## Films with (110) faces: electron affinity, ionisation energy and minimum direct gap

Each row of the table is one of 11 films with (110) faces. The columns give the electron affinity, ionisation energy and minimum direct gap from PBE calculations. SIESTA 5.4.2 was used for all of them. The atomic positions and cells had already been relaxed with PBEsol.

\begin{tabular}{lrrrrr}
\hline
crystal & crystal structure & film & electron affinity (eV) & ionisation energy (eV) & minimum direct gap (eV) \\
\hline
Li4PC2N3(110) & Amm2 & 8.0 Å & 1.7 & 4.83 & 3.104 \\
BaTe(110) & rock salt & 4.9 Å & 1.1 & 4.11 & 3.094 \\
NaLaS2(110) & I4\_1/amd & 8.1 Å & 2.1 & 4.48 & 2.439 \\
Cs2PdF6(110) & Fm-3m & 6.3 Å & 4.7 & 7.03 & 2.343 \\
GaN(110) & – & 10 Å, Ga at the surface & 4.0 & 5.65 & 1.771 \\
Cs2NiF6(110) & Fm-3m & 6.2 Å & 5.4 & 7.11 & 1.717 \\
InCuSe2(110) & I-42d & 4.1 Å & 3.9 & 5.32 & 1.451 \\
SnSe(110) & rock salt & 4.2 Å & 3.5 & 4.69 & 1.449 \\
InN(110) & zinc blende & 3.5 Å & 4.0 & 5.32 & 1.411 \\
Sc3Ga2N5(110) & I4/mmm & 8.8 Å & 2.9 & 3.68 & 0.736 \\
LuAuSn(110) & half-Heusler & 4.6 Å & 3.2 & 3.58 & 0.492 \\
\hline
\end{tabular}

The ionisation energy and the electron affinity tend to go together. A higher ionisation energy mostly comes with a larger electron affinity. Li4PC2N3(110) and LuAuSn(110) do not fit the tendency. Li4PC2N3(110) has a higher ionisation energy (4.83 eV, against 3.58 eV for LuAuSn(110)). Its electron affinity is smaller all the same (1.7 eV, against 3.2 eV). The highest ionisation energy in the table is that of Cs2NiF6(110). The lowest is that of LuAuSn(110).